## Data for films with (010) faces: calculated band gap, electron affinity and ionisation energy

The table below lists the band gap, electron affinity and ionisation energy of 8 films with (010) faces. All values were calculated with PBEsol+D3(BJ) in SIESTA. All structures were first relaxed with PBEsol. Only then were the listed properties calculated, with a different method.

```
crystal          crystal structure    film  band gap (eV)  electron affinity (eV)  ionisation energy (eV)
SiGeO4(010)                   Cmmm   6.1 Å          2.454                    5.53                    7.98
Si2N2O(010)                 Cmc2_1   8.3 Å          3.010                    3.55                    6.56
ZnCd3Se4(010)                   Cm   6.3 Å          2.071                    3.74                    5.81
Cd2SeS(010)                 Pmc2_1   7.3 Å          1.498                    4.16                    5.66
GaIn3N4(010)                    Cm   8.6 Å          0.609                    4.71                    5.32
In2Ag3BiO6(010)               C2/m  10.2 Å          1.605                    3.44                    5.04
Mg3ZnO4(010)                  C2/m   6.0 Å          1.589                    2.94                    4.53
Na3AlGeSe(010)                Ima2  13.8 Å          0.559                    1.61                    2.17
```

Broadly, the band gap follows the ionisation energy: a higher ionisation energy mostly goes with a larger band gap. Cd2SeS(010) and In2Ag3BiO6(010) show an exception. The ionisation energy is higher for Cd2SeS(010) (5.66 eV, against 5.04 eV for In2Ag3BiO6(010)), yet the band gap of Cd2SeS(010) is smaller: 1.498 eV against 1.605 eV.